**Computed volume per atom and maximum atomic spin moment across crystals of space group I4/mmm**

For 10 crystals of space group I4/mmm, the volume per atom and maximum atomic spin moment were calculated with PBEsol using the unnamed plane-wave code, and the table gives the results.

\begin{tabular}{lrr}
\hline
crystal & volume per atom (Å³) & max. spin moment of an atom (μB) \\
\hline
Ca2VO4 & 11.6 & 0.6 \\
Ti5In2CoN2 & 13.7 & 0.6 \\
YCo2Pb2 & 20.3 & 0.7 \\
TmZrSb & 24.8 & 1.3 \\
In2NiF4 & 15.9 & 1.6 \\
CoPd8 & 14.2 & 2.2 \\
BaMnGe2 & 23.0 & 2.4 \\
BaMnSn2 & 29.3 & 3.3 \\
BaMn2Sb2 & 25.3 & 3.5 \\
BaMnPb2 & 31.0 & 3.6 \\
\hline
\end{tabular}

Crystals with a larger maximum atomic spin moment mostly have a larger volume per atom as well. Compare CoPd8 with YCo2Pb2: the maximum atomic spin moment is 2.2 μB against 0.7 μB, while the volume per atom is 14.2 Å³ against 20.3 Å³, so CoPd8 has the smaller volume per atom despite the larger maximum atomic spin moment.

In the series BaMnGe2 2.4 μB, BaMnSn2 3.3 μB, BaMnPb2 3.6 μB, one element moves down a group, and the maximum atomic spin moment rises at each step. The 4 crystals that contain barium have a mean maximum atomic spin moment of 3.2 μB, the others one of 1.2 μB.